Maximum atomic spin moments for a set of crystals that contain iron

Calculations with PBE+U in VASP were performed for 11 crystals that contain iron, and the resulting maximum atomic spin moments are collected in the table below. The mean atomic mass is determined by the formula alone and does not come from the calculations.

```
crystal      structure  max. spin moment of an atom (μB)  mean atomic mass (u)
Rb2Fe2Ge2O7         Cm                              3.76                 41.53
VFe3O6              R3                              4.25                 31.45
Mn4ZnFeO8        F-43m                              4.18                 33.50
K2TlFeF6         Fm-3m                              4.40                 45.24
Rb2InFeF6        Fm-3m                              4.38                 45.56
NaFe5O8           R-3m                              4.24                 30.73
RbFeCuF5          Imma                              3.92                 37.48
FeAg3P2O8         C2/m                              4.37                 40.67
Na2CdFeF7         Imma                              4.43                 31.57
CdFeSi2O6         C2/c                              3.76                 32.04
FeNiW2O8          C2/m                              3.75                 50.85
```

No consistent connection is found between the maximum atomic spin moment and the mean atomic mass of the crystals listed. Of the crystals listed, Na2CdFeF7 has the largest maximum atomic spin moment, at 4.43 μB, and FeNiW2O8 the smallest, at 3.75 μB. Although the maximum atomic spin moment of Rb2Fe2Ge2O7 (3.76 μB) is close to that of FeNiW2O8 (3.75 μB), their mean atomic mass differs clearly: 41.53 u against 50.85 u.